### Work function and density of states near the Fermi level across a set of films with (001) faces

The following table summarises calculated work function and density of states near the Fermi level for 7 films with (001) faces, obtained with LDA in VASP 6.6.1.

\begin{tabular}{lrrrr}
\hline
crystal & crystal structure & film & work function (eV) & DOS within 0.2 eV of the Fermi level (states/eV per atom) \\
\hline
Ti2NbN3(001) & I4/mmm & 19.2 Å & 3.6 & 0.4 \\
CaLaGe2(001) & – & 8 Å, La at the surface & 2.9 & 0.5 \\
Ni2SiGe(001) & P2\_1 & 13.7 Å & 4.8 & 0.4 \\
VSi2(001) & Fddd & 8.3 Å & 4.4 & 0.9 \\
Be3Cu(001) & C2/m & 12.8 Å & 4.7 & 0.2 \\
NiCu(001) & – & 8 Å, Cu at the surface & 5.0 & 1.2 \\
NbC(001) & rock salt & 8.9 Å & 3.9 & 0.4 \\
\hline
\end{tabular}

The two ends of the range in work function are marked by NiCu(001), with 5.0 eV, and by CaLaGe2(001), with 2.9 eV. Neither a rising nor a falling tendency of the work function with the density of states near the Fermi level can be made out in these data.